Computed elastic constant C13 and bulk modulus for a set of crystals of space group P3m1

For 11 crystals of space group P3m1, the elastic constant C13 and bulk modulus were determined by calculation. The method was GFN1-xTB and the code was tblite.

| crystal | C13 (GPa) | bulk modulus (GPa) |
|---|---|---|
| NbW3Se2S6 | 14.1 | 59.95 |
| GaInAsP3 | 24.2 | 61.60 |
| Ga2InBAs4 | 45.1 | 72.98 |
| SiC2 | 143.2 | 254.45 |
| GaInP2 | 41.0 | 71.06 |
| SiGe3Sn2 | 41.7 | 64.23 |
| TiSi4C5 | 95.8 | 192.25 |
| Ge5PbC6 | 69.1 | 151.40 |
| ZrWSe3S | 15.9 | 50.83 |
| Al2Ga6As7P | 24.5 | 55.44 |
| NbW2MoS8 | 13.9 | 58.31 |

SiC2 shows the highest elastic constant C13 of the set (143.2 GPa). At the other end lies NbW2MoS8, with 13.9 GPa. A higher bulk modulus is, for the most part, accompanied by a higher elastic constant C13. One exception is NbW3Se2S6 relative to Al2Ga6As7P. The bulk modulus is 59.95 GPa for NbW3Se2S6 and 55.44 GPa for Al2Ga6As7P, but the elastic constant C13 of NbW3Se2S6, 14.1 GPa, is lower than the 24.5 GPa of Al2Ga6As7P. Averaged over the 3 crystals that contain carbon, the elastic constant C13 is 102.7 GPa. For the other crystals the mean is 27.6 GPa.

Calculations of this sort leave open whether every crystal here can be made, and some remain purely theoretical.